# Computed band gap, density and mean nearest-neighbour distance for crystals that contain strontium

The table below lists the band gap, density and mean nearest-neighbour distance of 18 crystals that contain strontium, which I calculated with PBEsol in Quantum ESPRESSO. Unlike the other columns, the mean atomic mass was not calculated but obtained from the formula. Band gaps calculated with PBEsol are usually smaller than measured ones. Whether all of these crystals can be prepared is not something these calculations show. Several exist only as hypothetical structures.

```
crystal            structure  band gap (eV)  mean atomic mass (u)  density (g/cm³)  mean nearest-neighbour distance (Å)
SrCaF4                P4/nmm            7.0                 33.95            3.878                               2.4067
SrCa3O4                 R-3m            3.4                 33.98            3.936                               2.4174
SrNbO3      cubic perovskite            0.0                 45.70            5.846                               2.1759
SrCuO2                  Cmcm            0.0                 45.79            5.427                               2.0257
SrCaTaGaO6               I-4            4.3                 47.44            6.660                               2.0806
BaSrLiReO6             F-43m            1.9                 51.41            6.784                               2.0890
Sr2NiMoS6              Fm-3m            0.0                 52.22            4.364                               2.4801
SrCo2P2               I4/mmm            0.0                 53.49            5.611                               2.3769
Sr4SO3                 Pm-3m            2.6                 53.82            4.531                               2.7018
Sr2HfNbO6             P4/mmm            0.0                 54.26            6.738                               2.1853
BaSrZrHfO6             F-43m            3.5                 59.07            6.890                               2.2393
SrZnCuGe2              I-4m2            0.0                 72.36            6.458                               2.6513
Sr4Sb2O               I4/mmm            0.9                 87.14            4.884                               2.8234
SrCd               CsCl type            0.0                100.02            5.286                               3.4430
SrCu3AuSb2               R3m            0.0                102.68            8.662                               2.7166
SrHfSb2Se2              P4mm            0.0                111.26            7.388                               2.8514
SrPb3Te4               Pm-3m            0.8                152.45            7.428                               3.2422
SrPt5                 P6/mmm            0.0                177.17           16.123                               2.7457
```

In this set, the density is highest for SrPt5 and lowest for SrCaF4. There is a general tendency for the mean atomic mass to be higher when the density is higher. For BaSrLiReO6 and Sr4Sb2O, the trend is reversed: BaSrLiReO6 has the higher density of the two (6.784 g/cm³ and 4.884 g/cm³), but the mean atomic mass of BaSrLiReO6 (51.41 u) is lower than that of Sr4Sb2O (87.14 u). Even with heavier atoms, Sr4Sb2O is less dense than BaSrLiReO6. The reason is the volume per atom, which is 29.6 Å³ for Sr4Sb2O and 12.6 Å³ for BaSrLiReO6.